### Log entry, films that contain lithium: surface energy and band gap

This table holds the surface energy and band gap for 14 films that contain lithium. None of it is measured: the numbers were computed with PBE, using Quantum ESPRESSO 7.5.

<table>
<tr><th>crystal</th><th>crystal structure</th><th>film</th><th>surface energy (J/m²)</th><th>band gap (eV)</th></tr>
<tr><td>LiSi2N3(110)</td><td>Cmc2_1</td><td>9.2 Å</td><td>1.625</td><td>3.607</td></tr>
<tr><td>LiInTe2(110)</td><td>I-42d</td><td>11.5 Å</td><td>0.281</td><td>1.645</td></tr>
<tr><td>Li3As(11-20)</td><td>P6/mmm</td><td>6.8 Å</td><td>0.555</td><td>0.659</td></tr>
<tr><td>LiNiO2(001)</td><td>I4_1/amd</td><td>6.2 Å</td><td>1.187</td><td>0.000</td></tr>
<tr><td>Li9Al4(100)</td><td>P-1</td><td>13.0 Å</td><td>0.953</td><td>0.000</td></tr>
<tr><td>LiPt2Sn(10-10)</td><td>P6_3/mmc</td><td>7.8 Å</td><td>1.105</td><td>0.000</td></tr>
<tr><td>LiNiP(100)</td><td>P4/nmm</td><td>9.3 Å</td><td>0.918</td><td>0.000</td></tr>
<tr><td>LiSn(110)</td><td>P2/m</td><td>8.1 Å</td><td>0.436</td><td>0.000</td></tr>
<tr><td>Li5Bi(10-10)</td><td>R32</td><td>9.1 Å</td><td>0.390</td><td>0.000</td></tr>
<tr><td>NaLiGaH2(110)</td><td>I4mm</td><td>6.4 Å</td><td>0.171</td><td>0.000</td></tr>
<tr><td>LiCoO2(110)</td><td>P4/mmm</td><td>4.2 Å</td><td>0.325</td><td>0.000</td></tr>
<tr><td>Li4Mg2GaAu(11-20)</td><td>R3m</td><td>4.6 Å</td><td>0.676</td><td>0.000</td></tr>
<tr><td>LiFeO2(001)</td><td>I4_1/amd</td><td>6.3 Å</td><td>0.475</td><td>0.000</td></tr>
<tr><td>Li2CdSiGe2(11-20)</td><td>R3m</td><td>6.5 Å</td><td>0.435</td><td>0.000</td></tr>
</table>

The highest surface energy belongs to LiSi2N3(110), with 1.625 J/m², and the lowest surface energy to NaLiGaH2(110), with 0.171 J/m². Knowing the surface energy of a crystal here does not tell you much about its band gap.